### A table of elastic constant C11, maximum zone-centre phonon frequency without LO shift and formation energy for crystals that contain oxygen

In this example we consider 10 crystals that contain oxygen. For each of them the elastic constant C11, maximum zone-centre phonon frequency without LO shift and formation energy were calculated at the SevenNet-0 level using SevenNet, and the results are collected in the following table. Calculations of this kind do not tell us whether all of these crystals can actually be made. Some of them exist only on paper.

| crystal | structure | C11 (GPa) | max. phonon at Γ, no LO shift (cm⁻¹) | formation energy (eV/atom) |
|---|---|---|---|---|
| Sc2Zr2O7 | Fd-3m | 314 | 789.43 | -3.22 |
| Ce2YO3 | P-3m1 | 242 | 371.85 | -2.90 |
| La2TiPbO6 | R-3 | 194 | 611.93 | -2.85 |
| LaAlPbO4 | I4mm | 207 | 601.67 | -2.59 |
| LaTaSiGeO8 | I-4m2 | 263 | 841.64 | -2.57 |
| ZrAl2PbO6 | P4/mmm | 311 | 852.22 | -2.52 |
| Mg5Cu2O7 | I4/mmm | 254 | 510.53 | -2.06 |
| Zn2SiSnO6 | R3 | 358 | 737.04 | -1.78 |
| Zn4SnO5 | R3m | 110 | 515.49 | -1.34 |
| KNaO | half-Heusler | 82 | 221.39 | -1.07 |

- The elastic constant C11 ranges from 82 GPa for KNaO to 358 GPa for Zn2SiSnO6.
- Broadly speaking, the maximum zone-centre phonon frequency without LO shift increases with the elastic constant C11 in this set, so that a higher elastic constant C11 generally means a higher maximum zone-centre phonon frequency without LO shift.
- The tendency does not hold for every pair. Compare Mg5Cu2O7 and La2TiPbO6: Mg5Cu2O7 has the higher elastic constant C11 (254 GPa against 194 GPa), while its maximum zone-centre phonon frequency without LO shift is lower (510.53 cm⁻¹ against 611.93 cm⁻¹).
- A further exception concerns Ce2YO3 and Zn4SnO5: Ce2YO3 has the higher elastic constant C11 (242 GPa against 110 GPa), yet its maximum zone-centre phonon frequency without LO shift is lower than that of Zn4SnO5 (371.85 cm⁻¹ against 515.49 cm⁻¹).